Calculations with SevenNet-l3i5 in SevenNet 0.13.0 were carried out for 10 oxygen vacancies, and the resulting defect formation energy and maximum shift of a host atom are collected in the table.

```
crystal    crystal structure                                               defect  defect formation energy (eV)  max. shift of a host atom (Å)
ZrHf3O8                 Amm2            O vacancy (site 1 of 6), cell of 23 atoms                         6.059                           0.10
Sr3Ti2O7              I4/mmm            O vacancy (site 3 of 3), cell of 23 atoms                         5.858                           0.17
ZrHfTi2O8                I-4            O vacancy (site 1 of 2), cell of 23 atoms                         5.551                           0.21
La3YO6                  P3m1            O vacancy (site 4 of 6), cell of 29 atoms                         6.589                           0.24
GaInO3                  C2/m            O vacancy (site 1 of 3), cell of 29 atoms                         4.148                           0.26
YScSi2O7                C2/m            O vacancy (site 5 of 5), cell of 43 atoms                         6.263                           0.27
HfTiO4                  P2_1            O vacancy (site 4 of 4), cell of 23 atoms                         5.292                           0.28
CdO              zinc blende                          O vacancy, cell of 31 atoms                         2.600                           0.30
HfSnO4                I4_1md  O vacancy (next to 2 Hf and 1 Sn), cell of 23 atoms                         4.609                           0.73
Ti3PbO8                 Cmmm  O vacancy (next to 1 Pb and 2 Ti), cell of 23 atoms                         1.370                           0.87
```

The smallest maximum shift of a host atom is obtained for the O vacancy in ZrHf3O8 (0.10 Å) and the largest maximum shift of a host atom for the O vacancy in Ti3PbO8 (0.87 Å). Where a crystal has a larger maximum shift of a host atom than another, its defect formation energy is in most cases lower. Exceptions exist, such as the O vacancy in YScSi2O7 compared with the O vacancy in ZrHfTi2O8. The maximum shift of a host atom of the O vacancy in YScSi2O7 (0.27 Å) is larger than that of the O vacancy in ZrHfTi2O8 (0.21 Å), but its defect formation energy (6.263 eV) is higher than 5.551 eV.

The energies given are for neutral defects, where atoms are exchanged with the pure elements.